Calculations with PBEsol, carried out in VASP, provided the distance to the site's neighbours and change in volume per atom of the 9 point defects in crystals that contain phosphorus given in the table.

| crystal | crystal structure | defect | mean distance to neighbours (Å) | change in volume (%) |
|---|---|---|---|---|
| TlPbPS4 | Pnma | Sn-doped, cell of 28 atoms | 2.40 | 1.441 |
| NbP | WC type | 5.56% Cr, +1.5% biaxial strain in the (0001) plane | 2.45 | −0.795 |
| SrSnP | P4/nmm | 25% Sb | 2.46 | 0.175 |
| GaIn4P5 | R3m | 20% Si | 2.51 | 1.509 |
| Ga4Sb3P | P-43m | 8.33% Sn | 2.60 | −0.053 |
| AlGa4P5 | R3m | 25% Sn | 2.62 | 6.787 |
| TiCrP | P-62m | Cu-doped, cell of 27 atoms | 2.62 | 0.537 |
| AlInSbP | Cm | 25% Hg, +2.25% biaxial strain in the (11-20) plane | 2.63 | −1.537 |
| GaAlP2 | R3m | Te-doped, +4.5% biaxial strain in the (0001) plane, cell of 28 atoms | 2.71 | 0.396 |

The largest change in volume per atom in the table is found for AlGa4P5 with 25% Sn, at 6.787 %, and the smallest for AlInSbP with 25% Hg, at −1.537 %. Within this set, the changes in volume per atom and distances to the site's neighbours show no evident correlation. Among the crystals in the table, 4 contain gallium. Their mean change in volume per atom is 2.160 %, while that of the others is −0.036 %.